# Table of maximum zone-centre phonon frequency without LO shift, minimum optical phonon frequency and formation energy for crystals of space group P3m1

The table lists the maximum zone-centre phonon frequency without LO shift, minimum optical phonon frequency and formation energy of 18 crystals of space group P3m1, calculated with MACE-MPA-0 in MACE 0.3.16.

| crystal | max. phonon at Γ, no LO shift (cm⁻¹) | min. optical phonon at Γ (cm⁻¹) | formation energy (eV/atom) |
|---|---|---|---|
| AgAuPd2Ge2 | 165.4 | 51.1 | −0.153 |
| In4Co3Au | 201.4 | 22.1 | 0.258 |
| MgHgSe2 | 247.6 | 40.7 | −0.731 |
| Mg6Te5Se | 275.2 | 22.1 | −0.950 |
| Zn2Cd2TeS3 | 296.0 | 26.4 | −0.589 |
| MgCd2SeS2 | 325.6 | 29.4 | −0.860 |
| Al3FePt4 | 364.8 | 36.1 | −0.562 |
| GaCdCuO3 | 464.2 | −32.3 | −1.106 |
| Zr3Mo3CN5 | 493.5 | −113.1 | −0.867 |
| Be2Cd4Se3S3 | 546.3 | 26.5 | −0.589 |
| TiNb4CN4 | 548.5 | 65.4 | −0.946 |
| TaMo5N6 | 550.3 | 25.4 | −0.315 |
| LaYGa2O6 | 561.2 | −28.5 | −2.483 |
| NbWMoC3 | 564.2 | −74.8 | −0.077 |
| HfNb2CN2 | 568.8 | 81.8 | −1.087 |
| NbMo3C2N2 | 643.7 | 75.6 | −0.290 |
| Si5GeSnC5 | 791.1 | 66.5 | 0.154 |
| Si3C13 | 1179.0 | 62.2 | 0.291 |

Si3C13 has the highest formation energy in the set, 0.291 eV/atom, while LaYGa2O6 has the lowest formation energy, −2.483 eV/atom. The minimum optical phonon frequency and the formation energy appear unrelated across these crystals. Phonon frequencies below zero in this table stand for imaginary frequencies. Their presence means that the structure is not stable as given. These results do not establish that every crystal listed can be synthesised. Some of the crystals are known only from calculations.